Quantum ESPRESSO was used to calculate distance to the site's neighbours and change in volume per atom at the PBE level for 13 mercury-doped crystals, and the table reports the values obtained.

| crystal | crystal structure | defect | mean distance to neighbours (Å) | change in volume (%) |
|---|---|---|---|---|
| Al3Ga2InSb6 | P3m1 | Hg-doped, cell of 36 atoms | 2.8111 | 0.5 |
| ScGaO3 | R3c | Hg-doped, cell of 40 atoms | 2.3253 | 3.8 |
| NaBiO3 | R-3 | Hg-doped, cell of 30 atoms | 2.4578 | 1.2 |
| In7Au4Sn | P-43m | Hg-doped, cell of 24 atoms | 2.9527 | 0.1 |
| Al2GaN3 | Cmc2_1 | Hg-doped, cell of 24 atoms | 2.2133 | 3.6 |
| LiF | I4/mmm | Hg-doped, +0.5% biaxial strain in the (001) plane, cell of 32 atoms | 2.5336 | 14.9 |
| Al2PN | P3m1 | Hg-doped, cell of 36 atoms | 2.4789 | 1.8 |
| TiGaCu6 | P4/mmm | Hg-doped, cell of 32 atoms | 2.7019 | 1.5 |
| GaIn2As2P | P3m1 | Hg-doped, cell of 24 atoms | 2.6485 | 1.6 |
| Ti2GaCuO6 | R3 | Hg-doped, cell of 40 atoms | 2.3359 | 3.5 |
| Ag | fcc | Hg-doped, cell of 27 atoms | 2.9646 | 1.0 |
| AlGaIn2Sb4 | R3m | Hg-doped, cell of 32 atoms | 2.8099 | -0.4 |
| Cd2SeS | P3m1 | Hg-doped, −2.4% biaxial strain in the (0001) plane, cell of 36 atoms | 2.6380 | 0.2 |

Of all entries, Hg-doped Ag has the largest distance to the site's neighbours, 2.9646 Å, and Hg-doped Al2GaN3 the smallest, 2.2133 Å. On the whole, distance to the site's neighbours decreases as change in volume per atom increases. Entries with a larger change in volume per atom mostly show a smaller distance to the site's neighbours. Hg-doped LiF and Hg-doped Ti2GaCuO6 deviate from this tendency. Hg-doped LiF has the larger change in volume per atom of the two (14.9 % against 3.5 %), yet its distance to the site's neighbours is larger than that of Hg-doped Ti2GaCuO6 (2.5336 Å against 2.3359 Å). Averaged over the 3 crystals that contain oxygen, the distance to the site's neighbours is 2.3730 Å. Averaged over the rest, it is 2.6753 Å.